**Calculated density and mean nearest-neighbour distance for crystals of space group P4mm**

This log entry collects the density and mean nearest-neighbour distance of 11 crystals of space group P4mm, calculated at the PET-OMat-S level in UPET. Unlike the other columns, the mean atomic mass was not obtained from the calculations. It follows from the formula.

```
crystal      mean atomic mass (u)  density (g/cm³)  mean nearest-neighbour distance (Å)
TiCuPtW                     122.6           13.635                                2.642
ZrTaCu2                      99.8           10.232                                2.718
MnFeNi3Pd3                   75.8            9.658                                2.566
Cu3Te2                       89.2            7.470                                2.645
InCuO2                       52.6            6.523                                2.074
CoNiSi2                      43.4            6.300                                2.346
Mg3Pb3Se4S2                  89.5            5.905                                2.729
Ba3ZrTi2O9                   49.5            5.887                                2.157
LaYCo2Si2                    67.0            5.824                                2.539
SrZrO3                       45.4            5.150                                2.185
Ta3VS10                      65.3            3.246                                2.297
```

Looking down the mean nearest-neighbour distance column, the values run from 2.074 Å for InCuO2 to 2.729 Å for Mg3Pb3Se4S2. Set side by side, mean nearest-neighbour distance and mean atomic mass mostly move in the same direction, a larger mean nearest-neighbour distance going with a higher mean atomic mass. Compared with InCuO2, CoNiSi2 has a larger mean nearest-neighbour distance, 2.346 Å against 2.074 Å, and nevertheless a lower mean atomic mass, 43.4 u against 52.6 u. A pair worth recording: TiCuPtW and Cu3Te2, nearly matched in mean nearest-neighbour distance (2.642 Å, 2.645 Å) but clearly apart in mean atomic mass (122.6 u, 89.2 u).